# Calculated Young's modulus and mean nearest-neighbour distance of crystals that contain silver

For 11 crystals that contain silver, the Young's modulus and mean nearest-neighbour distance listed here were calculated with PBE+D3(BJ), using VASP 6.6.1.

```
crystal            structure  Young's modulus (GPa)  mean nearest-neighbour distance (Å)
AgIO4                  I-42m                     25                                 1.91
CuAgS                   Cmcm                     47                                 2.31
CoAg2GeO4              P-3m1                     75                                 2.01
AgSbI4                  P3m1                      8                                 3.05
ScAgI4                  P2/m                     20                                 2.90
AlInAg2Cl8               P-1                     23                                 2.44
AgAsBr4                 C2/m                     21                                 2.70
AgAuS                   Cmcm                     37                                 2.41
MgAgF3      cubic perovskite                    104                                 2.13
Ag4I3Cl                 P3m1                     16                                 2.78
ScAgCl4                 P2/m                     15                                 2.52
```

Of the crystals listed, AgSbI4 has the largest mean nearest-neighbour distance, 3.05 Å, and AgIO4 the smallest, 1.91 Å. Broadly, the Young's modulus and the mean nearest-neighbour distance move in opposite directions, with some exceptions. Against this tendency, CuAgS has a higher Young's modulus than AgIO4 (47 GPa against 25 GPa) but a larger mean nearest-neighbour distance (2.31 Å against 1.91 Å). In the comparison of ScAgI4 with ScAgCl4, the tendency is also broken. Here ScAgI4 shows the higher Young's modulus, 20 GPa as opposed to 15 GPa, but a mean nearest-neighbour distance of 2.90 Å that is larger than the 2.52 Å of ScAgCl4.